**Calculated bulk modulus and shear modulus of crystals of space group C2/m**

The table below gives the bulk modulus and shear modulus of 9 crystals of space group C2/m. I calculated all values with PET-OMat-S+D3(BJ) in UPET 0.3.1.

<table>
<tr><th>crystal</th><th>bulk modulus (GPa)</th><th>shear modulus (GPa)</th></tr>
<tr><td>Mg2ZnCl6</td><td>26.22</td><td>14.66</td></tr>
<tr><td>LaSc6InN8</td><td>178.83</td><td>114.08</td></tr>
<tr><td>CaCdI4</td><td>13.96</td><td>6.61</td></tr>
<tr><td>NbAsP</td><td>129.64</td><td>79.45</td></tr>
<tr><td>InAgCl4</td><td>18.23</td><td>8.38</td></tr>
<tr><td>Sc4GaInN6</td><td>200.94</td><td>114.67</td></tr>
<tr><td>YSc4N5</td><td>191.90</td><td>148.54</td></tr>
<tr><td>Hf3Se2S4</td><td>39.62</td><td>27.85</td></tr>
<tr><td>MgCdI4</td><td>19.04</td><td>9.44</td></tr>
</table>

Where one crystal has a higher bulk modulus than another, its shear modulus is in most cases higher too. Compared with YSc4N5, Sc4GaInN6 has a higher bulk modulus, 200.94 GPa against 191.90 GPa. Its shear modulus, however, is lower: 114.67 GPa for Sc4GaInN6 and 148.54 GPa for YSc4N5. Of the crystals in the table, Sc4GaInN6 has the highest bulk modulus (200.94 GPa) and CaCdI4 the lowest (13.96 GPa). Crystals that contain nitrogen, of which there are 3, average 190.56 GPa in bulk modulus, while the others average 41.12 GPa.